### Table of crystals of three elements with their formation energy, density and volume per atom

I calculated the formation energy, density and volume per atom for 10 crystals of three elements with PBE, using VASP 6.6.1, and put the results in the table below. The mean atomic mass isn't a calculated result. It follows directly from the formula.

```
crystal	structure	formation energy (eV/atom)	density (g/cm³)	mean atomic mass (u)	volume per atom (Å³)
InBSb2	P-4m2	0.39	5.8	92.3	26.498
LuBi2N3	Immm	-0.03	11.0	105.8	15.972
NiPtGe	Pm	-0.30	12.5	108.8	14.442
In2CS	P3m1	0.25	5.3	68.4	21.560
ZnSiO3	R-3	-2.13	5.0	28.3	9.347
Sc2AlRu3	P-3m1	-0.53	7.5	70.0	15.544
Na2AuSb	Cmcm	-0.46	5.7	91.2	26.433
Li6SeC	P-6m2	-0.26	2.1	16.6	13.349
GaAsO4	P3_121	-1.47	3.9	34.8	14.672
AlP3O9	Cc	-2.35	2.8	20.3	12.161
```

- The highest formation energy here belongs to InBSb2, at 0.39 eV/atom. The lowest formation energy belongs to AlP3O9, at −2.35 eV/atom.
- Crystals with a larger volume per atom mostly have a higher formation energy as well, though not in every case.
- Sc2AlRu3 and Li6SeC go against it. The volume per atom of Sc2AlRu3 is larger than that of Li6SeC (15.544 Å³ and 13.349 Å³), but the formation energy of Sc2AlRu3 is lower: −0.53 eV/atom compared with −0.26 eV/atom.
- The 3 crystals that contain oxygen have a mean formation energy of −1.98 eV/atom. The rest come to −0.13 eV/atom.
- With 14.442 Å³ and 14.672 Å³, NiPtGe and GaAsO4 are almost level in volume per atom. Their formation energy is another matter: −0.30 eV/atom against −1.47 eV/atom.